# Calculated density of states near the Fermi level and work function for films with (001) faces

This table holds density of states near the Fermi level and work function of 13 films with (001) faces. Each value is a PW91 result from VASP 6.6.1. The crystal structures were relaxed beforehand with PBE.

| crystal | crystal structure | film | DOS within 0.2 eV of the Fermi level (states/eV per atom) | work function (eV) |
|---|---|---|---|---|
| Au(001) | bcc | 14.9 Å | 0.3 | 4.95 |
| Fe2Co5(001) | – | 12 Å, Fe at the surface | 1.3 | 4.72 |
| Co(001) | – | 12 Å, Co at the surface | 1.2 | 4.69 |
| Fe2Ni(001) | I4/mmm | 16.6 Å | 0.9 | 4.65 |
| TiSi2(001) | Cmcm | 12.5 Å | 0.3 | 4.46 |
| GaW4S8(001) | F-43m | 4.9 Å | 0.4 | 4.42 |
| MgAl2Cu(001) | Cmcm | 14.2 Å | 0.4 | 4.33 |
| Ni3Sn4(001) | C2/m | 10.2 Å | 0.6 | 4.33 |
| NiSi(001) | Pmmn | 9.4 Å | 0.3 | 4.19 |
| HfNi(001) | – | 10 Å, Hf at the surface | 0.8 | 4.06 |
| TiSe(001) | Pnma | 15.7 Å | 0.9 | 3.98 |
| AlNi(001) | Pmmn | 15.3 Å | 0.6 | 3.92 |
| NbC(001) | rock salt | 9.0 Å | 0.4 | 3.62 |

4.95 eV for Au(001) is the largest work function listed. The smallest is 3.62 eV, for NbC(001). Across these crystals, density of states near the Fermi level does not follow work function in any clear way.